### Films that contain sulfur: mean nearest-neighbour distance and band gap

Calculated values of the mean nearest-neighbour distance and band gap for 12 films that contain sulfur are collected in the table. The calculations used PBE in GPAW.

```
crystal	crystal structure	film	mean nearest-neighbour distance (Å)	band gap (eV)
ZrS(110)	–	8 Å, S at the surface	2.53	0.0
Ga3SbS4(100)	I4/mmm	8.2 Å	2.55	0.0
Al2CS(11-20)	R-3m	4.8 Å	2.04	0.0
PtSiS(001)	P2_13	11.7 Å	2.27	0.6
ZrTiS4(010)	P2_1/m	5.6 Å	2.35	0.6
Sn2PbS3(10-10)	P-3m1	14.5 Å	2.70	0.7
Al2Rh4S9(0001)	–	8 Å, Al at the surface	2.34	0.8
TlBiSeS(100)	C2/m	7.5 Å	2.93	0.9
Na3AsS4(001)	P-42_1c	10.8 Å	2.46	1.8
CdZnS2(11-20)	R3m	6.0 Å	2.35	2.0
MgS(001)	rock salt	15.5 Å	2.58	2.8
Li4SeS(11-20)	R-3m	4.2 Å	2.41	3.2
```

The mean nearest-neighbour distance and the band gap show no clear relation in this table.